## The minimum optical phonon frequency, band gap and density of crystals that contain indium

Here we look at 7 crystals that contain indium. For each one, the table gives the minimum optical phonon frequency, band gap and density, calculated with optB88-vdW using SIESTA.

```json
[
  {"crystal": "InBN2", "structure": "P-6m2", "min. optical phonon at Γ (cm⁻¹)": -500.90, "band gap (eV)": 0.0, "density (g/cm³)": 5.2},
  {"crystal": "NaInBr4", "structure": "P3m1", "min. optical phonon at Γ (cm⁻¹)": 29.37, "band gap (eV)": 0.0, "density (g/cm³)": 4.4},
  {"crystal": "InAgS2", "structure": "I-42d", "min. optical phonon at Γ (cm⁻¹)": 32.45, "band gap (eV)": 0.3, "density (g/cm³)": 4.7},
  {"crystal": "In2AsP", "structure": "P-4m2", "min. optical phonon at Γ (cm⁻¹)": 45.77, "band gap (eV)": 0.0, "density (g/cm³)": 4.9},
  {"crystal": "InCuSe2", "structure": "P-4m2", "min. optical phonon at Γ (cm⁻¹)": 50.15, "band gap (eV)": 0.0, "density (g/cm³)": 5.3},
  {"crystal": "ScInN2", "structure": "R-3m", "min. optical phonon at Γ (cm⁻¹)": 130.90, "band gap (eV)": 1.8, "density (g/cm³)": 6.3},
  {"crystal": "InBN2", "structure": "R3m", "min. optical phonon at Γ (cm⁻¹)": 140.56, "band gap (eV)": 0.8, "density (g/cm³)": 5.8}
]
```

Of all the crystals in the table, InBN2 (R3m) has the highest minimum optical phonon frequency, 140.56 cm⁻¹, and InBN2 (P-6m2) has the lowest, −500.90 cm⁻¹. Crystals with a higher minimum optical phonon frequency mostly have a higher density as well. Here is one case that does not fit: the minimum optical phonon frequency is 32.45 cm⁻¹ for InAgS2 and −500.90 cm⁻¹ for InBN2 (P-6m2), while the density is 4.7 g/cm³ for InAgS2 and 5.2 g/cm³ for InBN2 (P-6m2), so InAgS2 has the lower density of the two. Here is how to read a negative phonon frequency in this table: it is an imaginary frequency written with a minus sign. A structure with such a frequency is not stable in this form.